The table holds band gaps for 10 crystals that contain indium. The values come from vdW-DF-cx calculations run in SIESTA. Structures had been relaxed with PBEsol before these calculations. The formula alone determines the mean atomic mass given in the table.

| crystal | structure | band gap (eV) | mean atomic mass (u) |
|---|---|---|---|
| Al2GaInO6 | Cm | 2.8 | 33 |
| InAsO4 | P3_121 | 2.4 | 42 |
| Al2GaInS6 | Cm | 1.0 | 43 |
| Al2GaInSe6 | Cm | 0.5 | 71 |
| InAgO2 | R-3m | 0.3 | 64 |
| AlGaIn4Sb4As2 | Cm | 0.0 | 99 |
| In3Ag3SnSb | Pmm2 | 0.0 | 114 |
| GaInSb2 | R3m | 0.0 | 107 |
| InN | wurtzite | 0.0 | 64 |
| InAg | WC type | 0.0 | 111 |

Band gap and mean atomic mass tend to move in opposite directions in this table. An exception: Al2GaInSe6, with band gap 0.5 eV, has a mean atomic mass of 71 u, while InN, with band gap 0.0 eV, has 64 u. So Al2GaInSe6 has the larger band gap, but its mean atomic mass is higher. Replacing one element by the next one down its group lowers the band gap each time: Al2GaInO6 2.8 eV, Al2GaInS6 1.0 eV, Al2GaInSe6 0.5 eV.

Caution: not every crystal here is known to be makeable, and some exist only on paper.